**On the band gaps of crystals of four elements**

For 10 crystals of four elements, the band gaps were calculated with PBE0@PBE using GPAW, and the results are gathered in the following table. The calculations start from crystal structures that had already been relaxed with PBE. The column of mean atomic masses stands apart from the rest, as these values follow from the formula rather than from the calculations.

```
crystal            mean atomic mass (u)  band gap (eV)
InGe2SbTe5 (Cm)                     113            1.2
MgCd4Se2S3 (Cm)                      73            1.6
Mg5CdTe5Se (P31m)                    79            3.4
CsCdIF2 (Pmmm)                       82            3.9
Na6IBrO2 (P4/mmm)                    38            4.1
LaLuSO2 (P3m1)                       76            4.7
NaTa2HO6 (R3)                        48            6.2
KTa2HO6 (R3)                         50            6.2
La2LuYO6 (Pm)                        64            6.6
KNaZn2F6 (Fm-3m)                     31            6.7
```

- Of all the crystals listed, KNaZn2F6 shows the largest band gap (6.7 eV), while the smallest band gap belongs to InGe2SbTe5 (1.2 eV).
- The mean atomic mass and the band gap tend to run in opposite directions here: a higher mean atomic mass usually goes together with a smaller band gap.
- The comparison between La2LuYO6 and Na6IBrO2 does not fit this picture. The mean atomic mass of La2LuYO6 is 64 u, higher than the 38 u of Na6IBrO2, but the band gap of La2LuYO6 is larger, at 6.6 eV compared with 4.1 eV.
- The mean band gap is 5.6 eV among the 5 crystals that contain oxygen and 3.4 eV among those that do not.